Here are the calculated energy of the first bright exciton and exciton binding energy of 14 crystals of three elements. Method: G0W0+BSE, run in VASP. The structures were relaxed beforehand with r2SCAN. The mean atomic mass was not computed. It is taken from each formula.

```
crystal          first bright exciton (eV)  mean atomic mass (u)  binding energy of the lowest direct exciton (eV)
TiSnS4 (I-4)                         2.553                 49.14                                             0.359
BaWS4 (I4_1/a)                       2.581                 74.90                                             0.669
SrBi2O6 (P-31m)                      2.660                 66.84                                             0.619
SbNO (Cc)                            2.672                 50.59                                             0.730
ZrSnS4 (I-4)                         2.852                 56.36                                             0.409
LiYS2 (I-42d)                        4.336                 39.99                                             0.595
CaMoO4 (I4_1/a)                      4.606                 33.34                                             1.615
Ge4PbO9 (C2)                         4.767                 45.84                                             0.827
Ti3GeO8 (P-4m2)                      4.820                 28.69                                             1.431
BaCN2 (R-3m)                         4.953                 44.34                                             1.454
CaWO4 (I4_1/a)                       4.979                 47.99                                             1.391
HfZnO3 (R-3)                         5.549                 58.37                                             0.606
BaTiF6 (R-3m)                        6.291                 37.40                                             3.022
Li2ZrF6 (P-31m)                      8.514                 24.34                                             3.247
```

Across the table, the energy of the first bright exciton ranges from 2.553 eV for TiSnS4 to 8.514 eV for Li2ZrF6. Crystals with a higher energy of the first bright exciton mostly have a larger exciton binding energy as well. Not all crystals follow this. HfZnO3 has a higher energy of the first bright exciton than CaMoO4, 5.549 eV against 4.606 eV. Its exciton binding energy, 0.606 eV, is still smaller than the 1.615 eV of CaMoO4.